Overview of the calculated mean nearest-neighbour distance, elastic constant C11 and elastic constant C44 of crystals of three elements

Calculations with MACE-MPA-0 in MACE were carried out for 8 crystals of three elements. The resulting mean nearest-neighbour distance, elastic constant C11 and elastic constant C44 are summarized in the table.

```
crystal            mean nearest-neighbour distance (Å)  C11 (GPa)  C44 (GPa)
Cd6Sb3As (R-3m)                                 2.8366      38.39        6.7
Mn3Cr3Bi2 (P-6m2)                               2.6758      85.03       38.5
Sc6Ga2O (Fm-3m)                                 2.3893     123.77       58.5
In2PN (P3m1)                                    2.2813     126.88       21.5
Ca2Cr2O5 (P4/mmm)                               2.0882     226.39       36.0
Hf2Al3Ir (R-3m)                                 2.7311     240.76       93.9
ZrSiO4 (I-4m2)                                  1.8463     254.29       62.0
Ta5Cr5N12 (P321)                                2.0500     342.63       34.0
```

The largest mean nearest-neighbour distance in the table is found for Cd6Sb3As (2.8366 Å), and the smallest mean nearest-neighbour distance for ZrSiO4 (1.8463 Å). Across the table, a larger mean nearest-neighbour distance mostly coincides with a lower elastic constant C11. An exception to this tendency is provided by Hf2Al3Ir and Sc6Ga2O: Hf2Al3Ir has the larger mean nearest-neighbour distance of the two (2.7311 Å against 2.3893 Å), yet its elastic constant C11 (240.76 GPa) is higher than that of Sc6Ga2O (123.77 GPa).